Here are the mean nearest-neighbour distance, density and formation energy I calculated for 10 crystals that contain silicon, using PBE as implemented in VASP.

```json
[
  {"crystal": "W3MoSi8", "structure": "Cmmm", "mean nearest-neighbour distance (Å)": 2.61, "density (g/cm³)": 8.838, "formation energy (eV/atom)": -0.3761},
  {"crystal": "HfW5Si9", "structure": "Fmm2", "mean nearest-neighbour distance (Å)": 2.61, "density (g/cm³)": 10.373, "formation energy (eV/atom)": -0.2138},
  {"crystal": "PdIr4Si", "structure": "P-6m2", "mean nearest-neighbour distance (Å)": 2.55, "density (g/cm³)": 17.275, "formation energy (eV/atom)": 0.0808},
  {"crystal": "Ti2NiRuSi2", "structure": "P2_1/m", "mean nearest-neighbour distance (Å)": 2.44, "density (g/cm³)": 6.195, "formation energy (eV/atom)": -0.8110},
  {"crystal": "Si5Sn", "structure": "P2/m", "mean nearest-neighbour distance (Å)": 2.41, "density (g/cm³)": 3.176, "formation energy (eV/atom)": 0.0883},
  {"crystal": "Si3GeO8", "structure": "P4/mmm", "mean nearest-neighbour distance (Å)": 2.00, "density (g/cm³)": 4.718, "formation energy (eV/atom)": -1.3739},
  {"crystal": "Hf2TaSi9C12", "structure": "P31m", "mean nearest-neighbour distance (Å)": 1.93, "density (g/cm³)": 5.528, "formation energy (eV/atom)": -0.1070},
  {"crystal": "Si3Ge2C3", "structure": "P3m1", "mean nearest-neighbour distance (Å)": 1.91, "density (g/cm³)": 3.900, "formation energy (eV/atom)": 0.2203},
  {"crystal": "RbAlSiO4", "structure": "P6_3", "mean nearest-neighbour distance (Å)": 1.86, "density (g/cm³)": 3.094, "formation energy (eV/atom)": -2.7934},
  {"crystal": "Zr3Si4SnS2O14", "structure": "Pm", "mean nearest-neighbour distance (Å)": 1.76, "density (g/cm³)": 4.248, "formation energy (eV/atom)": -2.5154}
]
```

The mean nearest-neighbour distance follows the density fairly well, in the sense that crystals whose density is higher mostly have a larger mean nearest-neighbour distance too. Not every pair fits, though. Hf2TaSi9C12 has a density of 5.528 g/cm³ and Si5Sn one of 3.176 g/cm³, so Hf2TaSi9C12 is the one with the higher density, and still its mean nearest-neighbour distance of 1.93 Å is smaller than the 2.41 Å of Si5Sn. Since PBE usually gives volumes slightly larger than measured, the densities it gives are slightly too low. It is worth remembering that some of these crystals exist only on paper, and calculations of this kind don't show whether all of them can be made.